# Effective hole mass and minimum direct gap for crystals of two elements

Below are effective hole mass and minimum direct gap for 10 crystals of two elements. The values were computed with LDA (VWN), using FLEUR. Structures: relaxed with PBE+D3(BJ) prior to these calculations.

```
crystal  structure  hole mass (mₑ)  minimum direct gap (eV)
AuCl      P4_2/ncm           0.688                     1.71
WS2       P6_3/mmc           0.630                     1.81
MoSe2          R3m           0.893                     1.54
WS2            R3m           0.620                     1.91
InSe          C2/m           0.213                     0.89
MoSe2     P6_3/mmc           0.905                     1.46
MgI2     CdI2 type           0.647                     3.48
HfS2     CdI2 type           0.615                     1.63
MoS2      P6_3/mmc           0.699                     1.70
AuI       P4_2/ncm           0.457                     1.50
```

Of the crystals listed, MoSe2 (P6_3/mmc) has the largest effective hole mass and InSe the smallest. No clear connection between minimum direct gap and effective hole mass is apparent here. The 3 crystals that contain molybdenum have a mean effective hole mass of 0.832 mₑ, the others one of 0.553 mₑ.